**Table of mean nearest-neighbour distance, minimum direct gap and electron affinity for films that contain carbon**

For 13 films that contain carbon, the table gives the mean nearest-neighbour distance, minimum direct gap and electron affinity as calculated with r2SCAN in VASP 6.6.1.

```
crystal           crystal structure    film  mean nearest-neighbour distance (Å)  minimum direct gap (eV)  electron affinity (eV)
HfSi2C3(110)                 Cmc2_1   9.9 Å                                 1.89                    0.988                    2.74
KSeCN(010)                     Pbcm  13.4 Å                                 1.76                    4.184                    1.65
Mg2C(110)              antifluorite  11.5 Å                                 2.29                    0.804                    3.28
NaCNO(11-20)                    R3m   3.5 Å                                 1.46                    5.717                    1.28
HfSiC2(11-20)                  P3m1  10.1 Å                                 1.91                    1.548                    2.29
NbSi3C4(11-20)                  R3m   6.3 Å                                 1.84                    0.466                    4.19
Rb2PdC2(11-20)                P-3m1   5.3 Å                                 2.07                    1.272                    0.42
KCSN(010)                      Pbcm   9.9 Å                                 1.71                    4.776                    1.46
CaC2(010)                      C2/c   8.2 Å                                 1.67                    2.470                    3.09
Si2Ge2SnC(11-20)               P3m1   3.8 Å                                 2.11                    0.990                    4.31
SrC2(110)                    I4/mmm   8.7 Å                                 1.76                    2.586                    2.69
CsCSN(100)                     Pnma   8.2 Å                                 1.79                    4.835                    0.91
Si6GeC(010)                      Cm   3.7 Å                                 2.05                    0.981                    4.39
```

Looking at the mean nearest-neighbour distance column, the largest value belongs to Mg2C(110) (2.29 Å) and the smallest to NaCNO(11-20) (1.46 Å). In most cases, a crystal with a larger mean nearest-neighbour distance has a smaller minimum direct gap. Against this tendency, Rb2PdC2(11-20) has a larger mean nearest-neighbour distance than NbSi3C4(11-20) (2.07 Å against 1.84 Å) and still a larger minimum direct gap (1.272 eV against 0.466 eV). Another case to look at is CsCSN(100) compared with CaC2(010). Although CsCSN(100) has the larger mean nearest-neighbour distance of the two, at 1.79 Å against 1.67 Å, its minimum direct gap is larger: 4.835 eV for CsCSN(100), 2.470 eV for CaC2(010). Similar mean nearest-neighbour distance does not mean similar minimum direct gap. For SrC2(110) and CsCSN(100) the mean nearest-neighbour distance is 1.76 Å and 1.79 Å, the minimum direct gap 2.586 eV and 4.835 eV.